### Computed substitution energy, density of states near the Fermi level, change in volume per atom and distance to the site's neighbours of selected lead-doped crystals

The table below gives the substitution energy, density of states near the Fermi level, change in volume per atom and distance to the site's neighbours of 7 lead-doped crystals, which I calculated with PBE in VASP.

| crystal | crystal structure | defect | substitution energy (eV) | DOS within 0.4 eV of the Fermi level (states/eV per atom) | change in volume (%) | mean distance to neighbours (Å) |
|---|---|---|---|---|---|---|
| CaAl2 | cubic Laves | Pb-doped, cell of 24 atoms | 0.399 | 0.5 | 2.5 | 2.9983 |
| CaAl2Si2 | P-3m1 | Pb-doped, cell of 30 atoms | 1.535 | 0.2 | 2.4 | 2.7342 |
| CaAl2InAs | P3m1 | Pb-doped, cell of 30 atoms | 0.509 | 0.4 | 2.6 | 2.9337 |
| Al6CoAg3 | P3m1 | Pb-doped, cell of 30 atoms | 1.374 | 0.3 | 3.3 | 2.6111 |
| InBi | P4/nmm | Pb-doped, cell of 32 atoms | 0.079 | 0.4 | 0.5 | 3.4049 |
| TiN | rock salt | Pb-doped, cell of 32 atoms | 8.964 | 0.4 | 4.8 | 2.2960 |
| TaP | WC type | Pb-doped, cell of 36 atoms | 5.747 | 0.3 | 2.4 | 2.7146 |

I find the largest value of change in volume per atom for Pb-doped TiN, 4.8 %, and the smallest for Pb-doped InBi, 0.5 %. Where the change in volume per atom is larger, the distance to the site's neighbours tends to be smaller. Pb-doped CaAl2InAs and Pb-doped TaP go against this: Pb-doped CaAl2InAs has the larger change in volume per atom of the two (2.6 % against 2.4 %), yet its distance to the site's neighbours is larger (2.9337 Å against 2.7146 Å). All defects here are neutral. Their energies refer to atoms exchanged with the pure elements.